Calculation of change in volume per atom, distance to the site's neighbours and substitution energy for arsenic-doped crystals

In the table, calculated values of the change in volume per atom, distance to the site's neighbours and substitution energy are given for 11 arsenic-doped crystals. The calculations were performed with the unnamed code at the r2SCAN level.

\begin{tabular}{lrrrrr}
\hline
crystal & crystal structure & defect & change in volume (\%) & mean distance to neighbours (Å) & substitution energy (eV) \\
\hline
Ga4SnSb2Se & I-42m & As-doped, cell of 40 atoms & -1.161 & 2.49 & -0.4 \\
Cu2ZnSnSe4 & I-4 & As-doped, cell of 40 atoms & -0.432 & 2.54 & 1.6 \\
Ti4Co7Ge6 & Im-3m & As-doped, cell of 34 atoms & 0.067 & 2.34 & -0.1 \\
MgZnSe2 & P3m1 & As-doped, cell of 36 atoms & 0.092 & 2.49 & 2.6 \\
Ni2Ge & P6\_3/mmc & As-doped, cell of 36 atoms & 0.328 & 2.52 & 0.3 \\
HfTiW2Si4 & Pm & As-doped, cell of 32 atoms & 0.659 & 2.66 & 0.5 \\
MgGeP2 & I-42d & As-doped, cell of 32 atoms & 0.685 & 2.50 & 0.1 \\
TaW3Si8 & I4/mmm & As-doped, cell of 24 atoms & 0.794 & 2.67 & 0.9 \\
SrSi2 & P4\_332 & As-doped, cell of 24 atoms & 1.052 & 2.52 & -0.2 \\
KNaSe & half-Heusler & As-doped, cell of 24 atoms & 1.125 & 3.21 & 3.2 \\
In2S3 & R-3c & As-doped, cell of 30 atoms & 1.169 & 2.73 & 2.3 \\
\hline
\end{tabular}

A larger change in volume per atom is, in most cases, accompanied by a larger distance to the site's neighbours. As-doped MgGeP2 goes against this: its change in volume per atom is larger than that of As-doped Cu2ZnSnSe4 (0.685 % against −0.432 %), yet its distance to the site's neighbours is smaller (2.50 Å against 2.54 Å). The mean change in volume per atom is −0.094 % for the 4 crystals that contain selenium and 0.679 % for those that do not.

The energies given are for neutral defects, with atoms taken from or given to the pure elements.